## Table of surface energy and mean nearest-neighbour distance for films that contain gold

Calculations with PET-MAD-S 1.6 in UPET give the surface energy and mean nearest-neighbour distance listed below for 9 films that contain gold.

\begin{tabular}{lrrrr}
\hline
crystal & crystal structure & film & surface energy (J/m²) & mean nearest-neighbour distance (Å) \\
\hline
Zr2Au(100) & I4/mmm & 6.6 Å & 1.98 & 2.84 \\
BeAu(001) & P2\_13 & 9.3 Å & 1.24 & 2.38 \\
AgAu2(11-20) & P-3m1 & 7.2 Å & 1.11 & 2.81 \\
La2Au2SnAs(11-20) & P-6m2 & 7.0 Å & 1.01 & 2.82 \\
AuPdSn2(11-20) & P-3m1 & 6.3 Å & 0.88 & 2.71 \\
LaAu(110) & CsCl type & 10.5 Å & 0.77 & 3.09 \\
InAu2Bi(11-20) & P-6m2 & 6.6 Å & 0.64 & 2.80 \\
AgAu2Sn(001) & Cmcm & 4.9 Å & 0.58 & 2.86 \\
InAu3Sb2(110) & I4/mmm & 8.4 Å & 0.35 & 2.77 \\
\hline
\end{tabular}

Knowing the mean nearest-neighbour distance of a crystal in this table gives no clear indication of its surface energy.